We calculated the lattice parameter a and longitudinal speed of sound of 16 crystals with the half-Heusler structure with PET-OMat-S as implemented in UPET, and the values are collected in the table.

| crystal | a (Å) | longitudinal speed of sound (km/s) |
|---|---|---|
| LaPtSb | 6.86 | 3.7 |
| DyPtBi | 6.74 | 3.4 |
| LiMgSn | 6.40 | 4.0 |
| TaTlPt | 6.32 | 3.8 |
| ZrGaAu | 6.30 | 4.4 |
| HfGaAu | 6.26 | 4.0 |
| TaIrSn | 6.23 | 4.5 |
| TiGaAu | 6.09 | 4.5 |
| TaAlPt | 6.06 | 4.6 |
| TiCoBi | 6.03 | 4.6 |
| CuAgPt | 5.89 | 3.5 |
| IrMoSi | 5.85 | 5.4 |
| PtIrSi | 5.68 | 4.7 |
| CoPtGe | 5.67 | 4.4 |
| VFeSi | 5.46 | 7.0 |
| VCoSi | 5.42 | 7.4 |

In most cases, a larger lattice parameter a was accompanied by a lower longitudinal speed of sound. For ZrGaAu and CuAgPt, the relation was reversed: ZrGaAu had the larger lattice parameter a (6.30 Å, compared with 5.89 Å), yet its longitudinal speed of sound (4.4 km/s) was higher than that of CuAgPt (3.5 km/s). TaAlPt and CoPtGe also ran counter to the tendency, in that TaAlPt had a larger lattice parameter a than CoPtGe (6.06 Å and 5.67 Å, respectively) but a longitudinal speed of sound that was higher (4.6 km/s compared with 4.4 km/s). The longitudinal speed of sound was highest for VCoSi (7.4 km/s) and lowest for DyPtBi (3.4 km/s).